For this screening we calculated the outward shift of the neighbours, maximum shift of a host atom and defect formation energy of 14 iridium vacancies in crystals that contain oxygen using MACE-MPA-0 as implemented in MACE 0.3.16, and the results are collected in the table.

| crystal | crystal structure | defect | mean outward shift of neighbours (Å) | max. shift of a host atom (Å) | defect formation energy (eV) |
|---|---|---|---|---|---|
| RhIrO4 | Cmmm | Ir vacancy, cell of 23 atoms | 0.12 | 0.15 | 4.2 |
| Ir3RuO8 | Cmmm | Ir vacancy (site 2 of 2), cell of 23 atoms | 0.13 | 0.17 | 2.5 |
| RhIr3O8 | P2/m | Ir vacancy (site 1 of 2), cell of 23 atoms | 0.14 | 0.18 | 3.3 |
| TiIr3O8 | P2/m | Ir vacancy (site 1 of 2), cell of 23 atoms | 0.15 | 0.22 | 2.3 |
| KIr4O8 | I4/m | Ir vacancy, cell of 25 atoms | 0.16 | 0.81 | 1.2 |
| IrRuO4 | P-42_1m | Ir vacancy, cell of 23 atoms | 0.16 | 0.24 | 2.5 |
| IrO2 | Cmmm | Ir vacancy (site 2 of 2), +1% biaxial strain in the (110) plane, cell of 23 atoms | 0.17 | 0.21 | −0.1 |
| TiIrO4 | Cmmm | Ir vacancy, cell of 23 atoms | 0.18 | 0.27 | 2.1 |
| Ba2IrO4 | I4/mmm | Ir vacancy, cell of 34 atoms | 0.23 | 0.35 | 0.3 |
| SrIrO3 | Cmcm | Ir vacancy, cell of 29 atoms | 0.25 | 0.60 | 1.5 |
| Ir2Pb2O7 | Fd-3m | Ir vacancy, cell of 43 atoms | 0.25 | 0.27 | 3.4 |
| BaIr2O6 | P-31m | Ir vacancy, cell of 26 atoms | 0.36 | 0.41 | 3.5 |
| Na4IrO4 | I4/m | Ir vacancy, cell of 35 atoms | 0.49 | 0.49 | 6.2 |
| K4IrO4 | I4/m | Ir vacancy, cell of 35 atoms | 0.78 | 0.79 | 5.3 |

There is a general tendency for a larger maximum shift of a host atom to come with a larger outward shift of the neighbours, with some exceptions. An exception to this trend shows up with the Ir vacancy in Ir2Pb2O7 and the Ir vacancy in KIr4O8. Although the Ir vacancy in Ir2Pb2O7 has the larger outward shift of the neighbours of the two (0.25 Å against 0.16 Å), its maximum shift of a host atom is smaller, at 0.27 Å against 0.81 Å. The Ir vacancy in K4IrO4 stands out with the largest outward shift of the neighbours in the table (0.78 Å), and the Ir vacancy in RhIrO4 has the smallest outward shift of the neighbours (0.12 Å).

All defects here are neutral. Their energies are for atoms exchanged with the pure elements.